The table below lists the density, lattice parameter a and band gap of 14 crystals with the wurtzite structure, calculated with vdW-DF-cx in SIESTA.

| crystal | density (g/cm³) | a (Å) | band gap (eV) |
|---|---|---|---|
| LiCl | 1.6 | 3.989 | 5.9 |
| LiF | 2.0 | 3.210 | 7.4 |
| LiBr | 2.8 | 4.227 | 5.0 |
| SiC | 3.2 | 3.098 | 2.2 |
| MgSe | 3.2 | 4.269 | 2.7 |
| GaP | 4.0 | 3.874 | 1.3 |
| ZnS | 4.2 | 3.799 | 2.4 |
| ZnSe | 5.1 | 4.038 | 1.4 |
| GaSb | 5.4 | 4.360 | 0.0 |
| CdTe | 5.8 | 4.601 | 0.8 |
| GaN | 6.0 | 3.209 | 1.8 |
| InN | 6.7 | 3.581 | 0.0 |
| PtGe | 13.1 | 3.009 | 0.0 |
| WN | 14.1 | 2.888 | 0.0 |

On the whole, a higher density is accompanied by a smaller band gap. An exception is GaN. Its density (6.0 g/cm³) is higher than that of GaP (4.0 g/cm³), yet its band gap, 1.8 eV, is larger than the 1.3 eV of GaP. The mean band gap is 6.1 eV for the 3 entries that contain lithium and 1.1 eV for all other entries. A steady fall in band gap is seen when one element is exchanged for the one below it in its group: LiF 7.4 eV, LiCl 5.9 eV, LiBr 5.0 eV.